## Table of defect formation energy and maximum shift of a host atom for hydrogen interstitials in crystals that contain oxygen

In the table, 16 hydrogen interstitials in crystals that contain oxygen are given with their defect formation energy and maximum shift of a host atom, which were obtained from SevenNet-0+D3(BJ) calculations in SevenNet.

```
crystal    crystal structure                                                                       defect  defect formation energy (eV)  max. shift of a host atom (Å)
NaTeH6O6F                 R3                                             H interstitial, cell of 31 atoms                        -0.443                            0.7
CdO              zinc blende                                             H interstitial, cell of 33 atoms                        -0.546                            0.5
SiO2                  P3_221                                             H interstitial, cell of 28 atoms                         2.246                            0.5
ZrHfO4                I4_1/a                                             H interstitial, cell of 25 atoms                         1.651                            0.5
CdAl2O4               spinel                                             H interstitial, cell of 29 atoms                         1.635                            0.4
MgCd3O4                P-43m                                             H interstitial, cell of 33 atoms                        -0.265                            0.4
GeSn3O8                 Pmmm                                             H interstitial, cell of 25 atoms                         0.088                            0.3
LiBO2                  I-42d                                             H interstitial, cell of 33 atoms                         2.909                            0.3
HfGe2SnO8               Cmm2                                             H interstitial, cell of 25 atoms                         0.446                            0.3
NaLiNb2O6                 R3                                             H interstitial, cell of 41 atoms                        -0.288                            0.3
GeO2                P4_2/mnm                                             H interstitial, cell of 25 atoms                         0.588                            0.2
La4Ti3O12                R-3                                             H interstitial, cell of 39 atoms                         0.248                            0.2
Al3GaO6                   R3                                             H interstitial, cell of 41 atoms                         1.620                            0.2
HfO2                  P2_1/c                                             H interstitial, cell of 25 atoms                         1.488                            0.2
SrHfO3                  Pnma                                             H interstitial, cell of 41 atoms                         1.810                            0.1
AlGaCu2O4               C2/m  H interstitial, +2.4% biaxial strain in the (10-10) plane, cell of 33 atoms                         0.598                            0.0
```

Between defect formation energy and maximum shift of a host atom, no clear connection can be made out for these crystals. For the H interstitial in ZrHfO4 and the H interstitial in Al3GaO6, almost equal values of defect formation energy are found, 1.651 eV and 1.620 eV, while the maximum shift of a host atom differs clearly: 0.5 Å against 0.2 Å. Of all crystals in the table, the H interstitial in CdO has the lowest defect formation energy (-0.546 eV) and the H interstitial in LiBO2 the highest (2.909 eV). The defects are neutral, and their energies refer to atoms exchanged with the pure elements.